# Formation energy, mean nearest-neighbour distance, Young's modulus and bulk modulus across crystals that contain titanium

SevenNet 0.13.0 calculations with SevenNet-0+D3(BJ) gave the formation energy, mean nearest-neighbour distance, Young's modulus and bulk modulus of the 11 crystals that contain titanium set out in the table.

| crystal | structure | formation energy (eV/atom) | mean nearest-neighbour distance (Å) | Young's modulus (GPa) | bulk modulus (GPa) |
|---|---|---|---|---|---|
| Hf3TiS8 | P2/m | -1.61 | 2.489 | 65.0 | 45 |
| HfTiCl8 | P-1 | -1.87 | 2.325 | 17.9 | 13 |
| Ba3HfTi2O9 | Cmm2 | -3.32 | 2.125 | 215.4 | 137 |
| Ba4Hf2TiPbO12 | I4/mmm | -3.01 | 2.226 | 221.3 | 146 |
| TiSi3Sn2O12 | P2 | -2.39 | 1.697 | 38.2 | 23 |
| TiO2 | rutile | -3.09 | 1.956 | 238.6 | 218 |
| HfTiN2Cl2 | Pmm2 | -1.82 | 2.202 | 65.3 | 42 |
| KLaTi2O6 | Amm2 | -3.18 | 2.081 | 179.5 | 147 |
| Ti2Si2SN4O | Cm | -1.50 | 1.785 | 143.2 | 96 |
| TiSnS4 | P3m1 | -0.95 | 2.496 | 44.6 | 38 |
| TiSiO4 | I4_1md | -2.86 | 1.793 | 340.8 | 271 |

By and large, the bulk modulus rises with the Young's modulus. Crystals whose Young's modulus is higher tend to have a bulk modulus that is higher. It does not hold for Ba3HfTi2O9 against KLaTi2O6: Young's modulus 215.4 GPa against 179.5 GPa, but bulk modulus 137 GPa against 147 GPa, so the bulk modulus of Ba3HfTi2O9 is lower. For Young's modulus, the extremes are TiSiO4 at 340.8 GPa and HfTiCl8 at 17.9 GPa, the former being the highest and the latter the lowest in the set.